The following table collects the calculated density of states near the Fermi level, Fermi velocity, volume per atom and density of 11 elemental crystals. The calculations were carried out in the unnamed plane-wave code at the r2SCAN+SOC level.

| crystal | DOS within 0.2 eV of the Fermi level (states/eV per atom) | mean Fermi velocity (×10⁵ m/s) | volume per atom (Å³) | density (g/cm³) |
|---|---|---|---|---|
| W (bcc) | 0.36 | 8.1 | 15.916 | 19.180 |
| Ta (bcc) | 1.31 | 5.9 | 18.043 | 16.653 |
| Hf (bcc) | 1.88 | 3.8 | 22.108 | 13.406 |
| Mo (Fddd) | 0.69 | 5.1 | 15.915 | 10.011 |
| Cu (fcc) | 0.28 | 11.4 | 11.444 | 9.221 |
| Cd (hcp) | 0.20 | 14.9 | 21.967 | 8.498 |
| V (Fddd) | 1.23 | 4.1 | 13.422 | 6.303 |
| Ra (bcc) | 1.13 | 3.6 | 72.313 | 5.190 |
| Ti (bcc) | 2.21 | 3.0 | 17.183 | 4.626 |
| Rb (bcc) | 0.82 | 8.2 | 94.565 | 1.501 |
| Na (bcc) | 0.44 | 11.2 | 37.685 | 1.013 |

With respect to the density of states near the Fermi level, the extremes are Ti at 2.21 states/eV per atom and Cd at 0.20 states/eV per atom. A higher density of states near the Fermi level goes, as a rule, with a lower Fermi velocity. A counterexample is provided by Ta and Ra. The density of states near the Fermi level is 1.31 states/eV per atom for Ta and 1.13 states/eV per atom for Ra, so that of Ta is higher. The Fermi velocity is 5.9 ×10⁵ m/s for Ta and 3.6 ×10⁵ m/s for Ra, so that of Ta is higher.